**Calculated outward shift of the neighbours, maximum shift of a host atom and defect formation energy of point defects in crystals that contain molybdenum**

The table below gives calculated outward shift of the neighbours, maximum shift of a host atom and defect formation energy for 16 point defects in crystals that contain molybdenum, obtained with rev-vdW-DF2 as implemented in VASP 6.6.1.

```json
[
  {"crystal": "WMoS4", "crystal structure": "P-6m2", "defect": "Mo-on-S antisite (next to 3 Mo), −1% biaxial strain in the (0001) plane, cell of 24 atoms", "mean outward shift of neighbours (Å)": -0.035, "max. shift of a host atom (Å)": 0.1, "defect formation energy (eV)": 5.17},
  {"crystal": "NbMoSe3S", "crystal structure": "P3m1", "defect": "Nb vacancy, cell of 23 atoms", "mean outward shift of neighbours (Å)": 0.008, "max. shift of a host atom (Å)": 0.1, "defect formation energy (eV)": 3.93},
  {"crystal": "TaWMoS6", "crystal structure": "Cm", "defect": "S vacancy (site 3 of 6), cell of 26 atoms", "mean outward shift of neighbours (Å)": -0.012, "max. shift of a host atom (Å)": 0.1, "defect formation energy (eV)": 3.32},
  {"crystal": "TaMoSeS3", "crystal structure": "P3m1", "defect": "Ta vacancy, cell of 23 atoms", "mean outward shift of neighbours (Å)": 0.042, "max. shift of a host atom (Å)": 0.1, "defect formation energy (eV)": 5.41},
  {"crystal": "Mo4Te7Se", "crystal structure": "P3m1", "defect": "Mo vacancy (site 4 of 4), cell of 35 atoms", "mean outward shift of neighbours (Å)": -0.083, "max. shift of a host atom (Å)": 0.1, "defect formation energy (eV)": 3.34},
  {"crystal": "W2Mo2Te7Se", "crystal structure": "P3m1", "defect": "Mo vacancy (site 2 of 2), cell of 35 atoms", "mean outward shift of neighbours (Å)": -0.087, "max. shift of a host atom (Å)": 0.1, "defect formation energy (eV)": 3.35},
  {"crystal": "W3MoTe4Se4", "crystal structure": "P3m1", "defect": "W vacancy (next to 6 Se), cell of 35 atoms", "mean outward shift of neighbours (Å)": 0.062, "max. shift of a host atom (Å)": 0.1, "defect formation energy (eV)": 4.39},
  {"crystal": "WMoSe2S2", "crystal structure": "P-6m2", "defect": "Se-on-W antisite, cell of 24 atoms", "mean outward shift of neighbours (Å)": 0.086, "max. shift of a host atom (Å)": 0.1, "defect formation energy (eV)": 5.61},
  {"crystal": "MoTeSe", "crystal structure": "P-3m1", "defect": "Mo-on-Se antisite, +1.2% biaxial strain in the (0001) plane, cell of 24 atoms", "mean outward shift of neighbours (Å)": -0.142, "max. shift of a host atom (Å)": 0.1, "defect formation energy (eV)": 4.68},
  {"crystal": "WMoSe4", "crystal structure": "P-6m2", "defect": "W-on-Se antisite (next to 3 W), cell of 24 atoms", "mean outward shift of neighbours (Å)": -0.159, "max. shift of a host atom (Å)": 0.2, "defect formation energy (eV)": 5.66},
  {"crystal": "Nb2WMoSe8", "crystal structure": "Pmm2", "defect": "Se vacancy (next to 2 Mo and 1 Nb), cell of 23 atoms", "mean outward shift of neighbours (Å)": -0.109, "max. shift of a host atom (Å)": 0.2, "defect formation energy (eV)": 2.88},
  {"crystal": "WMo3Te8", "crystal structure": "P-6m2", "defect": "Mo-on-Te antisite (site 3 of 4), cell of 36 atoms", "mean outward shift of neighbours (Å)": -0.171, "max. shift of a host atom (Å)": 0.2, "defect formation energy (eV)": 4.04},
  {"crystal": "WMoTeSe3", "crystal structure": "P3m1", "defect": "W-on-Te antisite, cell of 24 atoms", "mean outward shift of neighbours (Å)": -0.190, "max. shift of a host atom (Å)": 0.2, "defect formation energy (eV)": 4.48},
  {"crystal": "Mo4Te7S", "crystal structure": "P3m1", "defect": "Te vacancy (site 3 of 7), cell of 35 atoms", "mean outward shift of neighbours (Å)": 0.140, "max. shift of a host atom (Å)": 0.2, "defect formation energy (eV)": 2.58},
  {"crystal": "TiMo3S8", "crystal structure": "P-6m2", "defect": "Mo-on-S antisite (site 2 of 4), cell of 36 atoms", "mean outward shift of neighbours (Å)": 0.020, "max. shift of a host atom (Å)": 0.3, "defect formation energy (eV)": 3.75},
  {"crystal": "MoTeS", "crystal structure": "P-3m1", "defect": "Te-on-Mo antisite, +3% biaxial strain in the (0001) plane, cell of 24 atoms", "mean outward shift of neighbours (Å)": 0.227, "max. shift of a host atom (Å)": 0.3, "defect formation energy (eV)": 4.02}
]
```

Sorting by maximum shift of a host atom does not bring the values of defect formation energy into any recognisable order. Across the set, defect formation energy ranges from 2.58 eV for the Te vacancy in Mo4Te7S to 5.66 eV for the W-on-Se antisite in WMoSe4.